# Calculated formation energy and volume per atom for crystals of space group P6_3/mmc that contain carbon

The values in the following table are the formation energy and volume per atom of 9 crystals of space group P6_3/mmc that contain carbon. I obtained them from PBE calculations carried out in Quantum ESPRESSO 7.5. I did not calculate the mean atomic mass: it follows from the formula alone.

| crystal | formation energy (eV/atom) | mean atomic mass (u) | volume per atom (Å³) |
|---|---|---|---|
| LiBC | −0.43 | 9.92 | 7.65 |
| V4AlC3 | −0.58 | 33.35 | 10.49 |
| Cr2AlC | −0.21 | 35.75 | 11.09 |
| Ta2Al3C4 | −0.30 | 54.54 | 11.29 |
| Ti4AlC3 | −0.84 | 31.81 | 12.13 |
| NbC | −0.47 | 52.46 | 13.21 |
| Ti2AlC | −0.75 | 33.68 | 13.98 |
| Nb2GaC | −0.59 | 66.89 | 14.58 |
| Hf4AlC3 | −0.88 | 97.12 | 14.72 |

Where one crystal has a larger volume per atom than another, its mean atomic mass is usually higher too. The mean atomic mass of Ti2AlC is lower than that of Ta2Al3C4 (33.68 u against 54.54 u), even though Ti2AlC has the larger volume per atom (13.98 Å³ against 11.29 Å³). No crystal here exceeds the volume per atom of Hf4AlC3, which is 14.72 Å³, and none falls below that of LiBC, which is 7.65 Å³.